Formation energy and volume per atom computed for crystals that contain nitrogen

For 12 crystals that contain nitrogen, the formation energy and volume per atom were calculated with PBEsol in Quantum ESPRESSO and collected in the table below. Mean atomic masses were taken from the composition given by each formula and were not part of the calculated results.

| crystal | formation energy (eV/atom) | mean atomic mass (u) | volume per atom (Å³) |
|---|---|---|---|
| Mn3NiN (Pm-3m) | -0.208 | 47.50 | 10.4 |
| GeSn2N4 (I-42d) | 0.082 | 52.30 | 12.7 |
| Sc3Si6N11 (P4bm) | -1.363 | 22.87 | 11.3 |
| ZrHf5N6 (C2/m) | -1.961 | 88.98 | 11.4 |
| NbMo2N3 (P-3m1) | -0.831 | 54.47 | 10.0 |
| TiMo3CN (Imm2) | -0.512 | 60.29 | 12.0 |
| Mg3NCl3 (Pm-3m) | -1.278 | 27.61 | 16.5 |
| Ta2NbN3 (P-3m1) | -1.190 | 82.80 | 10.6 |
| Zr2Ta3NbN3 (Cm) | -1.206 | 95.58 | 13.8 |
| Al3Ga2N5 (R3m) | -1.122 | 29.04 | 10.9 |
| Zr3N2 (R-3c) | -1.617 | 60.34 | 14.1 |
| Hf3V2N5 (R-3m) | -1.611 | 70.74 | 10.2 |

The volume per atom ranged from 10.0 Å³ for NbMo2N3 to 16.5 Å³ for Mg3NCl3. In these data, the formation energy did not follow the volume per atom in any recognisable way. For Mn3NiN the volume per atom came to 10.4 Å³ and for Hf3V2N5 to 10.2 Å³, almost the same, yet the formation energy was -0.208 eV/atom for Mn3NiN and -1.611 eV/atom for Hf3V2N5.